The table below lists the Poisson's ratio and bulk modulus of 17 crystals of two elements. All values were calculated with PBE in Quantum ESPRESSO.

\begin{tabular}{lrrr}
\hline
crystal & structure & Poisson's ratio & bulk modulus (GPa) \\
\hline
TaN & WC type & 0.213 & 339.93 \\
TaN & rock salt & 0.344 & 334.34 \\
TaRu3 & Cu3Au type & 0.297 & 278.77 \\
CrSi2 & P6\_422 & 0.184 & 196.11 \\
Pd3Pt & Cu3Au type & 0.381 & 191.17 \\
CuO & rock salt & 0.416 & 179.09 \\
ZnO & rock salt & 0.336 & 167.74 \\
CuPd3 & Cu3Au type & 0.356 & 164.52 \\
NbZn3 & Cu3Au type & 0.257 & 127.25 \\
RuSb2 & Pnnm & 0.226 & 116.03 \\
Zr3Al & Cu3Au type & 0.264 & 99.75 \\
ScP & rock salt & 0.228 & 95.97 \\
ScAl3 & Cu3Au type & 0.185 & 86.28 \\
ZnSe & wurtzite & 0.297 & 56.65 \\
BaF2 & fluorite & 0.308 & 53.88 \\
MgTe2 & Pa-3 & 0.260 & 38.07 \\
InSb & wurtzite & 0.292 & 36.93 \\
\hline
\end{tabular}

The bulk modulus does not follow the Poisson's ratio in any clear way across the crystals listed. Of the crystals listed, CuO has the highest Poisson's ratio, at 0.416, and CrSi2 has the lowest Poisson's ratio, at 0.184. TaRu3 and InSb have nearly the same Poisson's ratio (0.297 and 0.292), but clearly different bulk moduli: 278.77 GPa and 36.93 GPa.